Results for crystals that contain caesium: density, effective hole mass and mean nearest-neighbour distance

Listed here are density, effective hole mass and mean nearest-neighbour distance for 12 crystals that contain caesium. The values were obtained from calculations with r2SCAN in VASP 6.6.1.

| crystal | structure | density (g/cm³) | hole mass (mₑ) | mean nearest-neighbour distance (Å) |
|---|---|---|---|---|
| Cs3CoBr5 | I4/mcm | 4.0 | 5.717 | 2.96 |
| CsKH2F4 | I422 | 3.2 | 3.019 | 1.59 |
| CsLuSeS | P2_1/m | 5.9 | 0.510 | 2.94 |
| Cs2TeI4Cl2 | I4/mmm | 4.2 | 1.026 | 3.07 |
| CsPbIBr2 | Amm2 | 4.6 | 0.169 | 3.25 |
| Cs2AgAuBr2Cl4 | Fmmm | 4.6 | 0.317 | 2.67 |
| Cs3As | Fm-3m | 4.5 | 0.844 | 3.84 |
| Cs3Mg3Br5Cl4 | P-1 | 3.7 | 1.367 | 2.79 |
| CsAgO | Cmcm | 4.7 | 0.723 | 2.36 |
| Cs2BrCl | P4/mmm | 4.2 | 1.177 | 3.65 |
| Cs2KSbI6 | Fm-3m | 3.9 | 3.531 | 3.34 |
| Cs3P2Br7Cl2 | Cm | 3.8 | 1.159 | 2.70 |

Crystals with a higher density mostly have a smaller effective hole mass. An exception is seen for Cs3CoBr5 and Cs3Mg3Br5Cl4: Cs3CoBr5 has the higher density of the two (4.0 g/cm³ against 3.7 g/cm³), yet its effective hole mass is larger (5.717 mₑ against 1.367 mₑ). The effective hole mass is largest for Cs3CoBr5 and smallest for CsPbIBr2, with values of 5.717 mₑ and 0.169 mₑ respectively.